# Films with (110) faces: density of states near the Fermi level and work function

The table lists density of states near the Fermi level and work function for 11 films with (110) faces. All values were calculated with PBE in SIESTA 5.4.2. PBEsol was used for the relaxation that preceded these calculations.

| crystal | crystal structure | film | DOS within 0.2 eV of the Fermi level (states/eV per atom) | work function (eV) |
|---|---|---|---|---|
| YAuPb(110) | half-Heusler | 11.9 Å | 0.446 | 3.58 |
| Fe(110) | bcc | 17.7 Å | 0.991 | 4.59 |
| Al2RhOs(110) | Heusler | 4.2 Å | 1.141 | 4.68 |
| CuAu(110) | P4/mmm | 4.0 Å | 0.269 | 5.00 |
| AlIr(110) | CsCl type | 10.6 Å | 0.320 | 4.90 |
| WSi2(110) | I4/mmm | 13.6 Å | 0.423 | 4.20 |
| TiAlRu2(110) | Heusler | 8.5 Å | 0.698 | 4.37 |
| PdPt3Mo2(110) | Pmm2 | 9.0 Å | 0.698 | 5.03 |
| MnGa(110) | P4/mmm | 9.4 Å | 0.670 | 4.39 |
| TiC(110) | rock salt | 4.6 Å | 0.508 | 3.71 |
| Rh(110) | fcc | 8.0 Å | 1.626 | 4.16 |

The largest work function belongs to PdPt3Mo2(110) (5.03 eV), and the smallest work function to YAuPb(110) (3.58 eV). The work function does not follow the density of states near the Fermi level in any clear way.